For 8 point defects in crystals that contain tellurium, the table gives distance to the site's neighbours and change in volume per atom. The values come from MACE-MPA-0+D3(BJ) calculations that I run in MACE.

```
crystal	crystal structure	defect	mean distance to neighbours (Å)	change in volume (%)
Mo2TeSe2S	P3m1	Bi-doped, cell of 24 atoms	2.917	-0.154
Bi2Te2S	R-3m	Br-doped, cell of 35 atoms	3.103	0.233
Sc2TeSe2	R3m	25% P, −1% biaxial strain in the (0001) plane	2.529	-2.553
BiSb3Te4Se2	R3m	11.1% Mg	2.898	-1.047
Sb2Te2S	R3m	25% As	2.750	-3.675
Ga3Te2Se	Cm	8.33% As	2.461	-0.895
Ga2In2TeSe3	P3m1	25% Ge	2.592	0.648
Zn4TeSe3	P-43m	Li-doped, cell of 32 atoms	2.515	0.223
```

Between the distance to the site's neighbours and the change in volume per atom, this table shows no clear relation. Averaged over the crystals that contain sulfur, 3 in all, the distance to the site's neighbours is 2.923 Å. For the rest it is 2.599 Å.